For 13 films with (100) faces, the table lists electron affinity, ionisation energy and band gap as calculated at the SCAN level in VASP. I took the structures from an earlier relaxation at the r2SCAN level.

```
crystal          crystal structure              film  electron affinity (eV)  ionisation energy (eV)  band gap (eV)
In3SbAs2(100)                I-4m2             6.6 Å                     4.4                   4.817          0.399
RbKS3(100)                  Cmc2_1            11.0 Å                     3.1                   4.828          1.771
GeSiC2(100)                  P-4m2  11.0 Å, H-capped                     2.6                   4.835          2.185
Si3Sn(100)                    P2/m   5.7 Å, H-capped                     3.5                   4.995          1.487
B3Sb2As(100)                  Imm2             7.2 Å                     4.6                   5.167          0.566
AlIn2SbAs2(100)               Imm2             4.4 Å                     3.7                   5.292          1.552
GaAlAs2(100)                Pmn2_1             6.0 Å                     4.9                   5.443          0.562
Al2BAsP2(100)                 Imm2             5.5 Å                     5.2                   5.589          0.405
LiGaO2(100)                 Pna2_1             8.1 Å                     3.6                   5.939          2.348
ZrHfTi2O8(100)                Imm2            10.1 Å                     5.4                   7.441          2.030
HfO2(100)                   Pca2_1            10.4 Å                     2.9                   7.449          4.588
SiGeO4(100)                   Cmmm             9.1 Å                     5.0                   8.190          3.233
CO2(100)                  P4_12_12             8.1 Å                     3.4                   8.751          5.347
```

I see a general tendency for band gap and ionisation energy to increase together. RbKS3(100) goes against this. Its band gap is larger than that of Al2BAsP2(100) (1.771 eV against 0.405 eV), yet its ionisation energy is lower (4.828 eV against 5.589 eV). The 5 crystals that contain oxygen have a mean band gap of 3.509 eV, against 1.116 eV for the others. The band gap is largest for CO2(100) and smallest for In3SbAs2(100).